Listed below are 11 point defects in crystals that contain tantalum with their density of states near the Fermi level and defect formation energy. All values were computed with LDA using Quantum ESPRESSO.

| crystal | crystal structure | defect | DOS within 0.4 eV of the Fermi level (states/eV per atom) | defect formation energy (eV) |
|---|---|---|---|---|
| TaNbCN | R3m | O interstitial, cell of 29 atoms | 0.3 | 0.32 |
| Ta2NbN3 | P-6 | Ta-on-Nb antisite, cell of 36 atoms | 0.1 | -0.04 |
| TaMoN2 | P-3m1 | Ta-on-Mo antisite, cell of 36 atoms | 0.4 | -1.22 |
| HfTaCN | R3m | H interstitial, cell of 29 atoms | 0.3 | 1.48 |
| Ta2Si | I4/mcm | H interstitial, cell of 25 atoms | 0.6 | -0.49 |
| TaNbVC3 | P3m1 | C interstitial, cell of 25 atoms | 0.4 | 4.55 |
| TaWS4 | – | W vacancy, sheet, cell of 35 atoms | 0.5 | 6.20 |
| Ta2NbAl9 | C2/m | Ta vacancy, cell of 23 atoms | 0.2 | 2.04 |
| TaNbC2 | P4/mmm | Nb vacancy, cell of 31 atoms | 0.3 | 5.07 |
| TaNb2N3 | P-6m2 | Nb vacancy, cell of 23 atoms | 0.3 | 4.32 |
| TaNbN2 | P-6m2 | O interstitial, cell of 37 atoms | 0.1 | -0.07 |

The W vacancy in TaWS4 shows the highest defect formation energy of the set, 6.20 eV, and the Ta-on-Mo antisite in TaMoN2 the lowest, -1.22 eV. Within this set, the density of states near the Fermi level does not follow the defect formation energy in any recognizable way. The 6 crystals that contain nitrogen have a mean defect formation energy of 0.80 eV, against 3.47 eV for the others.

The defects are neutral. Their energies refer to atoms exchanged with the pure elements.